**Crystals of space group P4/mmm: formation energy and volume per atom**

The table lists the formation energy and volume per atom of 8 crystals of space group P4/mmm. All values were calculated with r2SCAN in VASP 6.6.1.

| crystal | formation energy (eV/atom) | volume per atom (Å³) |
|---|---|---|
| Al2TeSe | 0.137 | 20.889 |
| TaP4 | −0.227 | 16.657 |
| TiNbAl5Cu | −0.299 | 15.435 |
| Ba3GeSe4 | −1.703 | 33.716 |
| Sr2InPO6 | −2.356 | 12.273 |
| Sr2HfPbO6 | −2.777 | 14.567 |
| Sr2TaAlO6 | −3.351 | 12.077 |
| Sr2ZrTaO6 | −3.361 | 13.723 |

The volume per atom ranges from 12.077 Å³ for Sr2TaAlO6 to 33.716 Å³ for Ba3GeSe4. Crystals with a larger volume per atom tend to have a higher formation energy. An exception is Ba3GeSe4. Its volume per atom of 33.716 Å³ is larger than the 16.657 Å³ of TaP4. Its formation energy of −1.703 eV/atom is lower than the −0.227 eV/atom of TaP4. The 4 crystals that contain oxygen have a mean volume per atom of 13.160 Å³. The others have a mean of 21.674 Å³.